Point defects in crystals that contain barium: substitution energy and distance to the site's neighbours

Calculations with PET-MAD-S 1.6 in UPET supplied the substitution energy and distance to the site's neighbours shown for the 12 point defects in crystals that contain barium in this table.

| crystal | crystal structure | defect | substitution energy (eV) | mean distance to neighbours (Å) |
|---|---|---|---|---|
| BaZn2P2 | I4/mmm | Se-doped, cell of 25 atoms | -0.629 | 2.653 |
| BaPtSi3 | I4mm | Sr-doped, cell of 25 atoms | -0.145 | 3.338 |
| BaAlSi | P-6m2 | Sr-doped, cell of 24 atoms | 0.057 | 3.548 |
| Ba3P4 | Fdd2 | Y-doped, cell of 28 atoms | 0.313 | 3.122 |
| BaSnO3 | cubic perovskite | Sb-doped, cell of 40 atoms | 0.414 | 2.005 |
| BaPd2 | cubic Laves | Ag-doped, cell of 24 atoms | 0.557 | 2.831 |
| BaSi2 | CdI2 type | K-doped, cell of 27 atoms | 1.089 | 3.326 |
| BaBiO3 | R-3 | Se-doped, cell of 30 atoms | 1.092 | 1.833 |
| K3BaSe2Cl | P4/mmm | S-doped, cell of 28 atoms | 1.802 | 3.114 |
| Ba3SrS4 | Pm-3m | Rb-doped, cell of 32 atoms | 2.140 | 3.378 |
| BaTiO3 | R3m | Rb-doped, −1.6% biaxial strain in the (0001) plane, cell of 35 atoms | 4.063 | 2.875 |
| Ba2ZrTiO6 | Fm-3m | Pb-doped, cell of 40 atoms | 4.561 | 2.883 |

Within this table there is no discernible connection between the distance to the site's neighbours and the substitution energy. The crystals Ag-doped BaPd2 and Rb-doped BaTiO3 have nearly the same distance to the site's neighbours, 2.831 Å and 2.875 Å, but their substitution energy differs clearly, at 0.557 eV and 4.063 eV. The defects are neutral, and their energies refer to atoms exchanged with the pure elements.